This table collects calculated electron affinity and ionisation energy for 16 sheets that contain selenium, obtained with WC as implemented in GPAW. All calculations use structures relaxed beforehand with r2SCAN.

| crystal | electron affinity (eV) | ionisation energy (eV) |
|---|---|---|
| AlSe | 3.31 | 5.292 |
| Al6TeSe5 | 3.32 | 5.269 |
| Al2TeSe | 3.48 | 5.270 |
| W2MoTe2Se2S2 | 3.78 | 5.163 |
| W2MoTe4Se2 | 3.81 | 4.935 |
| W2MoSe2S4 | 4.01 | 5.631 |
| Sb2Se3 | 4.44 | 5.186 |
| Bi2Se3 | 4.58 | 5.625 |
| PtSnSe2S2 | 4.71 | 5.988 |
| Hf2SeS3 | 5.09 | 6.059 |
| ZrHfSe4 | 5.17 | 5.599 |
| Sn2SeS3 | 5.25 | 6.292 |
| ZrSn2Se5S | 5.64 | 6.012 |
| ZrSn2Se6 | 5.65 | 5.922 |
| HfSn3Se2S6 | 5.84 | 6.296 |
| Hf3SnSe2S6 | 6.10 | 6.179 |

There is a tendency for the electron affinity to be larger where the ionisation energy is higher. Compared with W2MoTe4Se2, AlSe has the higher ionisation energy (5.292 eV against 4.935 eV), but its electron affinity, 3.31 eV, is smaller than the 3.81 eV of W2MoTe4Se2. At 6.296 eV, the ionisation energy of HfSn3Se2S6 is the highest in the table, while W2MoTe4Se2 has the lowest, 4.935 eV. A close match in ionisation energy does not mean a close match in electron affinity: W2MoSe2S4 and ZrHfSe4 have 5.631 eV and 5.599 eV, but 4.01 eV and 5.17 eV.